Computed maximum atomic spin moment, degree of spin polarisation near the Fermi level and density of states near the Fermi level for crystals that contain aluminium

What follows is a table of 6 crystals that contain aluminium with their maximum atomic spin moment, degree of spin polarisation near the Fermi level and density of states near the Fermi level, each value calculated with r2SCAN in GPAW. The crystal structures themselves had been relaxed beforehand with PBE.

```
crystal   structure  max. spin moment of an atom (μB)  degree of spin polarisation (%)  DOS within 0.2 eV of the Fermi level (states/eV per atom)
AlFeNi2      P4/mmm                               3.1                            48.97                                                      0.624
AlFe3         Fm-3m                               2.6                            63.32                                                      0.932
AlNi3    Cu3Au type                               0.4                            61.55                                                      0.563
NbMn2Al     Heusler                               2.6                            36.30                                                      0.556
AlFe3C        Pm-3m                               2.0                            45.64                                                      0.718
Mn2AlW      Heusler                               2.8                             2.85                                                      0.838
```

The density of states near the Fermi level ranges from 0.556 states/eV per atom for NbMn2Al up to 0.932 states/eV per atom for AlFe3. Between the density of states near the Fermi level and the maximum atomic spin moment I can see no clear relation in this table. AlNi3 and NbMn2Al have nearly the same density of states near the Fermi level, 0.563 states/eV per atom and 0.556 states/eV per atom, yet their maximum atomic spin moments differ clearly, at 0.4 μB and 2.6 μB.